Minimum optical phonon frequency, effective hole mass and Poisson's ratio in a set of crystals of four elements

This table collects calculated minimum optical phonon frequency, effective hole mass and Poisson's ratio for 8 crystals of four elements, obtained with PBE+D3 in CP2K.

```
crystal             min. optical phonon at Γ (cm⁻¹)  hole mass (mₑ)  Poisson's ratio
Al3InSb2As2 (Pmm2)                               53            0.12           0.2639
Ag2PbAsI (P3m1)                                  20            0.27           0.4080
GaBSbAs (R3m)                                    80            0.14           0.1975
Zn3Bi2S2Cl8 (C2/m)                              -59            1.59           0.3145
AlGa2As2P (I-4m2)                                57            0.16           0.2423
AlIn2AsP2 (P3m1)                                 41            0.13           0.2847
Cd3Bi2S2Cl8 (C2/m)                              -26            1.81           0.3280
AuSbSeS (R3m)                                    34            0.53           0.4402
```

The Poisson's ratio ranges from 0.1975 for GaBSbAs to 0.4402 for AuSbSeS. Crystals with a higher Poisson's ratio mostly have a lower minimum optical phonon frequency.

Compared with Zn3Bi2S2Cl8, AuSbSeS has a higher Poisson's ratio (0.4402 against 0.3145) but a higher minimum optical phonon frequency (34 cm⁻¹ against -59 cm⁻¹), which runs against the trend. For the 3 crystals that contain sulfur, the mean Poisson's ratio comes to 0.3609. The remaining crystals have a mean of 0.2793.

The phonon frequencies are listed in the table, where imaginary frequencies are written as negative numbers. Any such value means the structure is not stable in this form. These calculations do not show whether all of these crystals can be made, and some of them exist only on paper.